## Computed values for crystals that contain lithium: band gap, maximum atomic spin moment and mean nearest-neighbour distance

Calculated band gap, maximum atomic spin moment and mean nearest-neighbour distance are given for 14 crystals that contain lithium. The calculations were done with PBEsol in VASP 6.6.1. It is known that PBEsol usually gives band gaps smaller than those measured.

| crystal | band gap (eV) | max. spin moment of an atom (μB) | mean nearest-neighbour distance (Å) |
|---|---|---|---|
| Li2EuAg3 (Cmmm) | 0.00 | 6.590 | 2.774 |
| Li2MnF4 (Cmmm) | 1.91 | 4.547 | 1.892 |
| Li2MnSiO4 (I-42m) | 1.83 | 4.336 | 1.774 |
| Li2MnF6 (P-3m1) | 2.18 | 2.721 | 1.854 |
| Li3TaCo2O6 (C2/m) | 0.00 | 2.500 | 1.980 |
| LiMn3Zn2O8 (R3m) | 0.00 | 2.483 | 1.921 |
| LiFeO2 (C2/m) | 0.00 | 2.376 | 1.936 |
| LiVF3 (R-3) | 1.98 | 2.282 | 1.933 |
| Li2VSe2 (I222) | 0.00 | 1.983 | 2.503 |
| SrLi9Co2 (P6/mmm) | 0.00 | 1.312 | 2.623 |
| LiFeSe2 (R-3m) | 0.00 | 0.941 | 2.475 |
| Li3FeN2 (Ibam) | 0.00 | 0.596 | 1.974 |
| LiRu3Si2 (P6/mmm) | 0.00 | 0.328 | 2.525 |
| Li2TiNiS4 (P2/m) | 0.00 | 0.263 | 2.369 |

When the crystals are compared, a larger band gap is usually matched by a smaller mean nearest-neighbour distance. Against this tendency, the mean nearest-neighbour distance of LiVF3 (1.933 Å) is larger than that of Li2MnSiO4 (1.774 Å), although LiVF3 has a larger band gap (1.98 eV against 1.83 eV).